Table of volume per atom and density for crystals that contain beryllium

This page collects calculated volume per atom and density for 7 crystals that contain beryllium. The calculations used PBE in VASP. The mean atomic mass is not a calculated result. It follows from the formula.

```
crystal	mean atomic mass (u)	volume per atom (Å³)	density (g/cm³)
TaBe2P3 (P-3m1)	49	13.9	5.8
Be2CdS2 (C2/m)	39	19.4	3.3
MgBe2SeO2 (P-6m2)	26	13.1	3.2
LaBe2 (P4/mmm)	52	32.8	2.6
SrBeCl4 (P4/mmm)	40	26.3	2.5
BeAl (P4/mmm)	18	12.6	2.4
NaBeH2 (Immm)	9	10.9	1.3
```

Of all entries, LaBe2 has the largest volume per atom, 32.8 Å³. NaBeH2 has the smallest one, 10.9 Å³. A larger volume per atom mostly goes with a higher mean atomic mass here. An example against the trend: Be2CdS2 has a volume per atom of 19.4 Å³, TaBe2P3 one of 13.9 Å³. The mean atomic mass of Be2CdS2 is 39 u, which is lower than 49 u for TaBe2P3.